This table covers 10 crystals that contain titanium. For each crystal it gives density and formation energy. The values come from r2SCAN calculations run in the unnamed code.

| crystal | structure | density (g/cm³) | formation energy (eV/atom) |
|---|---|---|---|
| TiIr3 | Cu3Au type | 18.160 | -0.782 |
| TiWN2 | R-3m | 11.047 | -0.937 |
| TiTaAl2 | Pmmm | 7.219 | -0.375 |
| Ti3Ag | Cu3Au type | 6.154 | 0.117 |
| SrTiO3 | cubic perovskite | 5.109 | -3.459 |
| ZrTiSi2 | Pmc2_1 | 4.969 | -0.854 |
| Ti3Al | P6_3/mmc | 4.277 | -0.310 |
| TiH2 | fluorite | 3.877 | -0.546 |
| CsRbTi4P2C2 | I4mm | 3.430 | -0.584 |
| TiSiO4 | P4_122 | 1.907 | -3.078 |

Knowing the density of a crystal in this table says little about its formation energy.